The table lists the formation energy, volume per atom and lattice parameter c of 7 crystals of the NiAs type. All values were calculated with rSCAN in GPAW 26.7.0.

\begin{tabular}{lrrr}
\hline
crystal & formation energy (eV/atom) & volume per atom (Å³) & c (Å) \\
\hline
GaP & -0.0079 & 16.932 & 6.035 \\
CdSe & -0.6062 & 23.204 & 6.645 \\
TiSb & -0.5746 & 21.904 & 6.198 \\
PdSb & -0.4198 & 20.640 & 5.649 \\
SiGe & 0.4732 & 17.823 & 5.796 \\
SnSb & 0.0704 & 29.287 & 7.453 \\
ZnSe & -0.5040 & 18.890 & 6.117 \\
\hline
\end{tabular}

The volume per atom ranges from 16.932 Å³ for GaP to 29.287 Å³ for SnSb. Sort the crystals by lattice parameter c. The volume per atom then mostly grows as well. So a larger lattice parameter c tends to mean a larger volume per atom. The trend has exceptions. One is GaP. Its lattice parameter c is 6.035 Å, above the 5.649 Å of PdSb. But its volume per atom, 16.932 Å³, is smaller than the 20.640 Å³ of PdSb.